**Crystals of two elements: refractive index at 589 nm and extinction coefficient at 589 nm**

For 14 crystals of two elements, we calculated the refractive index at 589 nm and extinction coefficient at 589 nm with LDA in GPAW 26.7.0, and the results are listed in the table.

```
crystal,structure,refractive index at 589 nm,extinction coefficient at 589 nm
BeO,P4_2/mnm,1.74,0.0
SiC,P3m1,2.80,0.0
Y2Se3,P-3m1,3.77,0.5
SiSe2,CdI2 type,3.69,0.6
HgS,P6_3/mmc,2.96,1.0
HgSe,P6_3/mmc,3.38,1.2
MoSe2,P6_3/mmc,4.89,1.2
RuSi2,P4/mmm,3.62,1.3
HgTe,P6_3/mmc,4.09,1.6
FeSi2,P4/mmm,3.97,2.0
TaP,I4_1md,4.11,2.2
Ta2Cu3,P4/nmm,2.22,2.9
TaAg,CsCl type,2.24,3.1
SnTe,rock salt,3.13,5.5
```

Knowing the extinction coefficient at 589 nm of a crystal here tells you little about its refractive index at 589 nm. Here is a clean trend down a group: HgS 1.0, HgSe 1.2, HgTe 1.6. The extinction coefficient at 589 nm rises with each step. It helps to group the crystals. Those that contain tantalum, 3 in all, have a mean extinction coefficient at 589 nm of 2.7, while the others come to 1.4.